We calculate the band gaps of 7 crystals of space group P4mm with G0W0@PBE, running ABINIT 10.8.3, and collect the results in this table. A prior relaxation with LDA provides the crystal structures for these calculations. We derive the mean atomic mass from the chemical formula, not from the calculations.

| crystal | mean atomic mass (u) | band gap (eV) |
|---|---|---|
| SnPbO3 | 74.78 | 2.9 |
| BaTiO3 | 46.64 | 3.3 |
| SrTiO3 | 36.70 | 3.4 |
| CsKHI | 74.98 | 5.1 |
| MgHfO3 | 50.16 | 3.4 |
| CaTiO3 | 27.19 | 4.1 |
| MgTiO3 | 24.03 | 4.5 |

At 5.1 eV, the band gap of CsKHI is the largest in the table. SnPbO3 sits at the other end with 2.9 eV. Across these crystals, the mean atomic mass and the band gap do not relate in any obvious pattern. The band gap falls steadily as one element moves down its group: MgTiO3 4.5 eV, CaTiO3 4.1 eV, SrTiO3 3.4 eV, BaTiO3 3.3 eV. SnPbO3 and CsKHI match closely in mean atomic mass (74.78 u against 74.98 u) and still differ clearly in band gap (2.9 eV against 5.1 eV).